### Crystals that contain silicon: calculated volume per atom, elastic constant C33 and formation energy

For 11 crystals that contain silicon, volume per atom, elastic constant C33 and formation energy were computed using PET-MAD-S 1.6 in UPET, and the results are collected below.

```
crystal	volume per atom (Å³)	C33 (GPa)	formation energy (eV/atom)
Si4GeC5 (P3m1)	10.67	505	-0.1925
TaSi4C5 (R3m)	11.10	484	-0.2038
Si4Ge3SnC8 (R3m)	11.66	462	0.1167
Si4GeSn3C8 (R3m)	12.67	428	0.2905
V2SiC (R-3m)	11.37	383	-0.5302
Zr10AlGaSi6 (P-31m)	18.52	209	-0.7944
HfSi4PbN8 (R3m)	10.52	200	-0.6099
Si3Ge2Sn3C4 (P3m1)	16.33	175	0.4742
Si5Sn3 (R3m)	25.39	126	0.1483
Y3SiGeF (P-4m2)	23.74	96	-1.3206
Rb3SiH7 (P4/mbm)	15.79	43	-0.2191
```

A larger volume per atom tends to come with a lower elastic constant C33 in this set. Si4Ge3SnC8 and HfSi4PbN8 go against this: Si4Ge3SnC8 has the larger volume per atom (11.66 Å³ against 10.52 Å³), yet its elastic constant C33 is higher, 462 GPa against 200 GPa.

The elastic constant C33 ranges from 43 GPa for Rb3SiH7 to 505 GPa for Si4GeC5. Averaged over the 6 crystals that contain carbon, the elastic constant C33 is 406 GPa, against 135 GPa for the rest. For Si4GeC5 the volume per atom is 10.67 Å³ and for HfSi4PbN8 it is 10.52 Å³, nearly equal. The elastic constant C33, however, is 505 GPa for Si4GeC5 and 200 GPa for HfSi4PbN8.